Table: volume per atom, Young's modulus and transverse speed of sound of crystals that contain nitrogen

You'll find 11 crystals that contain nitrogen listed below together with their volume per atom, Young's modulus and transverse speed of sound, each calculated with PET-OMAD-S using UPET.

```
crystal      structure  volume per atom (Å³)  Young's modulus (GPa)  transverse speed of sound (km/s)
Hf3Ta2N5          C2/m                 10.98                    328                             2.947
PtAsN            P2_13                 13.21                    278                             3.031
Hf5C2N3           R-3m                 11.73                    409                             3.503
SiGeSnN4    I2_12_12_1                 11.84                    199                             3.714
Nb2VCN2           P3m1                 10.03                    291                             3.783
GeSn5N8          F-43m                 12.64                    269                             3.833
HfTiN2          P4/nmm                 10.49                    372                             3.845
ZrHf2Ti2N5        C2/m                 10.69                    370                             3.929
Ta3Nb3PN5           C2                 11.54                    428                             3.931
Y9ScIn2N12        C2/m                 13.72                    261                             4.106
Sc3Al2GaN6          Cm                 12.42                    171                             4.117
```

Sc3Al2GaN6 has the highest transverse speed of sound in the table, at 4.117 km/s, and Hf3Ta2N5 the lowest, at 2.947 km/s. Comparing Young's modulus with transverse speed of sound across these crystals, I find no recognisable pattern. GeSn5N8 and HfTiN2 have almost the same transverse speed of sound (3.833 km/s and 3.845 km/s), but their Young's modulus differs clearly (269 GPa against 372 GPa).